Calculated maximum zone-centre phonon frequency without LO shift, lattice parameter b and minimum optical phonon frequency of crystals of space group P2 that contain oxygen

Each of the 14 crystals of space group P2 that contain oxygen in the table has its maximum zone-centre phonon frequency without LO shift, lattice parameter b and minimum optical phonon frequency from a calculation with CHGNet 0.3.0, run in the chgnet package.

```
crystal,"max. phonon at Γ, no LO shift (cm⁻¹)",b (Å),min. optical phonon at Γ (cm⁻¹)
SiGeSnO6,1000,6.07,-79
HfSiGeO6,1046,6.16,-63
MgHgW2O8,783,5.97,45
Hf2TiNbO8,665,5.60,65
ZnCdW2O8,827,5.93,66
MgCuW2O8,771,5.76,68
MgCdW2O8,839,5.90,71
Hf2TiTaO8,694,5.63,72
MgZnW2O8,803,5.78,74
Hf2SiPbO8,749,5.69,79
GaCuW2O8,756,5.73,88
MgZnTe2O8,696,5.70,90
NbVIn2O8,694,5.80,93
NbIn2SbO8,690,5.86,98
```

The largest lattice parameter b belongs to HfSiGeO6 (6.16 Å), the smallest lattice parameter b to Hf2TiNbO8 (5.60 Å). In general, the maximum zone-centre phonon frequency without LO shift is higher where the lattice parameter b is larger, though not in every case. Compare NbIn2SbO8 with Hf2SiPbO8: a larger lattice parameter b for NbIn2SbO8 (5.86 Å against 5.69 Å) comes with a lower maximum zone-centre phonon frequency without LO shift (690 cm⁻¹ against 749 cm⁻¹). In the phonon table, a negative frequency stands for an imaginary one. An imaginary frequency means the structure is not stable in this form.